Below are the longitudinal speed of sound and shear modulus for 7 crystals that contain niobium, calculated with PET-OMat-S as implemented in UPET.

```
crystal	structure	longitudinal speed of sound (km/s)	shear modulus (GPa)
ZrNbCu2	Amm2	4.32	16.1
HfNbGa4	Pmmm	4.42	51.9
HfNbMo2C2	P3m1	5.83	89.5
Ta3NbP4	C2	5.98	113.0
Hf2NbMoN4	P3m1	6.43	140.9
ZrTaNb4N6	C2/m	6.77	101.8
Nb2CrN3	I4/mmm	7.51	110.3
```

Nb2CrN3 has the highest longitudinal speed of sound in the table at 7.51 km/s, while ZrNbCu2 has the lowest at 4.32 km/s. There is a general tendency for the shear modulus to be higher where the longitudinal speed of sound is higher, with some exceptions.

One pair that goes against the trend is ZrTaNb4N6 and Ta3NbP4. The longitudinal speed of sound is 6.77 km/s for ZrTaNb4N6 and 5.98 km/s for Ta3NbP4, while the shear modulus is 101.8 GPa and 113.0 GPa, so the shear modulus of ZrTaNb4N6 is lower despite its higher longitudinal speed of sound. Averaged over the 3 entries that contain nitrogen, the longitudinal speed of sound is 6.90 km/s, while the remaining crystals average 5.14 km/s.